Calculations with PBEsol in VASP 6.6.1 supplied the longitudinal speed of sound, elastic constant C33 and elastic constant C44 shown below for 6 crystals of space group I-42m.

```
crystal     longitudinal speed of sound (km/s)  C33 (GPa)  C44 (GPa)
NbCu3Te4                                   3.4         73       7.91
NbCu3S4                                    4.9        109      18.06
NbCu3Se4                                   4.0         91      12.01
NaAlCd2Te4                                 3.1         35      13.58
In4SbAs2P                                  4.0         76      34.60
Li3VO4                                     6.6         96      48.34
```

A higher longitudinal speed of sound generally goes with a higher elastic constant C33 in this table, with some exceptions. One exception is Li3VO4: its longitudinal speed of sound of 6.6 km/s is higher than the 4.9 km/s of NbCu3S4, but its elastic constant C33, 96 GPa, is lower than that of NbCu3S4, 109 GPa.

Descending a group in one element gives the series NbCu3S4 4.9 km/s, NbCu3Se4 4.0 km/s, NbCu3Te4 3.4 km/s, and the longitudinal speed of sound falls at every step. At one end of the range stands Li3VO4, with a longitudinal speed of sound of 6.6 km/s. At the other stands NaAlCd2Te4, with 3.1 km/s.